## Minimum direct gap and minimum optical phonon frequency for a set of crystals of four elements

The entries in the table are the minimum direct gap and minimum optical phonon frequency of 11 crystals of four elements, computed with PBE in VASP. Unlike the other columns, the mean atomic mass needs no calculation. It is fixed by the formula alone.

| crystal | structure | mean atomic mass (u) | minimum direct gap (eV) | min. optical phonon at Γ (cm⁻¹) |
|---|---|---|---|---|
| La2CdP2Te | P-6m2 | 96.63 | 1.53 | 34 |
| LiPbIO | C2/m | 89.26 | 2.52 | 31 |
| NaCaLaBr6 | P312 | 75.71 | 3.66 | 34 |
| MgNb2Pb3O9 | P-3m1 | 65.05 | 2.65 | -98 |
| GaCuSeS | Cc | 61.08 | 0.35 | 69 |
| YSc3In3N7 | I4mm | 47.59 | 0.26 | 73 |
| Ca2ZrHfO6 | R3m | 44.59 | 3.73 | -196 |
| HfMoH2O6 | R-3 | 37.24 | 1.96 | -1486 |
| Mg2ZnCdO4 | R3m | 36.30 | 1.36 | 92 |
| Ca2ZrTiO6 | Fm-3m | 31.52 | 2.42 | -216 |
| ScAlGaN3 | I4mm | 30.61 | 0.85 | 117 |

If the crystals are compared in pairs, the one with the larger minimum direct gap mostly has the lower minimum optical phonon frequency. NaCaLaBr6 and HfMoH2O6 go against this trend. NaCaLaBr6 has the larger minimum direct gap of the two (3.66 eV against 1.96 eV), yet its minimum optical phonon frequency, 34 cm⁻¹, is higher than that of HfMoH2O6, -1486 cm⁻¹.

Another case of this kind is MgNb2Pb3O9 compared with Ca2ZrTiO6. Although the minimum direct gap of MgNb2Pb3O9 (2.65 eV) is larger than that of Ca2ZrTiO6 (2.42 eV), the minimum optical phonon frequency of MgNb2Pb3O9 (-98 cm⁻¹) is higher than that of Ca2ZrTiO6 (-216 cm⁻¹). The highest minimum optical phonon frequency in the table belongs to ScAlGaN3 (117 cm⁻¹), the lowest to HfMoH2O6 (-1486 cm⁻¹). The phonon frequencies are collected in the table. Following common practice, an imaginary frequency is written with a negative sign, and its presence means that this form of the structure is not stable.